## Computed density of states near the Fermi level and net spin moment per atom for films with (110) faces

We calculated the density of states near the Fermi level and net spin moment per atom of 8 films with (110) faces with PBEsol, running the calculations in VASP 6.6.1. The table gathers the results.

```
crystal         crystal structure                     film  DOS within 0.2 eV of the Fermi level (states/eV per atom)  net moment per atom (μB)
FeB(110)                 I4_1/amd                    4.1 Å                                                      0.756                       0.6
AlCo2Cu2(110)                Imm2                    8.3 Å                                                      0.756                       0.5
Al3Fe2Ni5(110)                  –  10 Å, Fe at the surface                                                      0.779                       0.7
Mn2ZnAl(110)               P4/mmm                    5.8 Å                                                      0.815                       1.4
Ta2CoMo(110)              Heusler                    8.8 Å                                                      0.867                       0.1
FeNi5(110)                   Pmmm                    6.0 Å                                                      1.423                       1.0
NiCuPd2(110)                    –   8 Å, Cu at the surface                                                      1.451                       0.3
Ni3Pd(110)                      –   8 Å, Pd at the surface                                                      1.744                       0.6
```

- Start by finding the ends of the range. Mn2ZnAl(110) has the largest net spin moment per atom in the table, 1.4 μB, and Ta2CoMo(110) has the smallest net spin moment per atom, 0.1 μB.
- If you look for a link between density of states near the Fermi level and net spin moment per atom here, you will not find a clear one.
- Compare FeNi5(110) and NiCuPd2(110). Their density of states near the Fermi level is almost identical (1.423 states/eV per atom and 1.451 states/eV per atom), while their net spin moment per atom differs clearly (1.0 μB and 0.3 μB).